**The mean nearest-neighbour distance and Young's modulus of crystals of three elements**

Calculations with HSE06+D3(BJ) in the unnamed plane-wave code gave the mean nearest-neighbour distance and Young's modulus of 14 crystals of three elements. These values are collected in the table.

```
crystal	mean nearest-neighbour distance (Å)	Young's modulus (GPa)
Ga4Se3S (Cm)	2.3968	60
Ga2SeS (Cm)	2.3506	61
Ga2Se2S3 (C2/m)	2.3437	46
Ga4SeS3 (Cm)	2.3333	63
Ga2SeS4 (C2/m)	2.2765	47
SiGe3S8 (I-42m)	2.1850	55
SiGeS4 (I4_1/a)	2.1473	57
Si3GeS8 (I-42m)	2.1419	59
C4S3Br4 (P-1)	1.7075	13
C4S3F4 (P-1)	1.4743	8
TeCO (R3m)	1.4069	12
SeCO (R3m)	1.3339	10
CSO (R3m)	1.2866	8
TeH3C4 (P2_1/c)	1.2390	15
```

Where the Young's modulus is higher, the mean nearest-neighbour distance is mostly larger too. Si3GeS8 and Ga2Se2S3 break the tendency. With 59 GPa, the Young's modulus of Si3GeS8 is higher than the 46 GPa of Ga2Se2S3. Its mean nearest-neighbour distance, 2.1419 Å, is smaller than the 2.3437 Å of Ga2Se2S3. The crystals that contain carbon number 6. They have a mean Young's modulus of 11 GPa. For the rest it is 56 GPa.